Here we have 6 point defects in crystals that contain tellurium, and the table gives their maximum gap near the Fermi level, distance to the site's neighbours and change in volume per atom as we calculate them with PBE in Quantum ESPRESSO.

| crystal | crystal structure | defect | max. gap near the Fermi level (eV) | mean distance to neighbours (Å) | change in volume (%) |
|---|---|---|---|---|---|
| Pb2TeS | R-3m | 25% As | 0.29 | 3.0903 | -3.217 |
| Zn3Cd2Te3Se2 | R3m | 11.1% P | 0.30 | 2.3862 | -3.049 |
| Pb8Te7Se | C2/m | 12.5% Sb | 0.49 | 3.1577 | -1.028 |
| ZnTe | zinc blende | Ag-doped, cell of 32 atoms | 1.01 | 2.7588 | 0.375 |
| CsLaZnTe3 | Cmcm | 25% Al | 1.44 | 2.7028 | 1.104 |
| MgCd2Te2Se | P3m1 | Cl-doped, cell of 24 atoms | 0.42 | 2.8925 | 2.142 |

CsLaZnTe3 with 25% Al has the largest maximum gap near the Fermi level in the table, 1.44 eV, and Pb2TeS with 25% As has the smallest, 0.29 eV. Maximum gap near the Fermi level and change in volume per atom tend to move together here: a larger maximum gap near the Fermi level usually comes with a larger change in volume per atom.

Not every pair follows it. Ag-doped ZnTe has a maximum gap near the Fermi level of 1.01 eV and Cl-doped MgCd2Te2Se one of 0.42 eV, but the change in volume per atom of Ag-doped ZnTe is 0.375 %, which is smaller than the 2.142 % of Cl-doped MgCd2Te2Se. Group the 3 crystals that contain zinc together, and their mean maximum gap near the Fermi level comes to 0.92 eV. The rest come to 0.40 eV.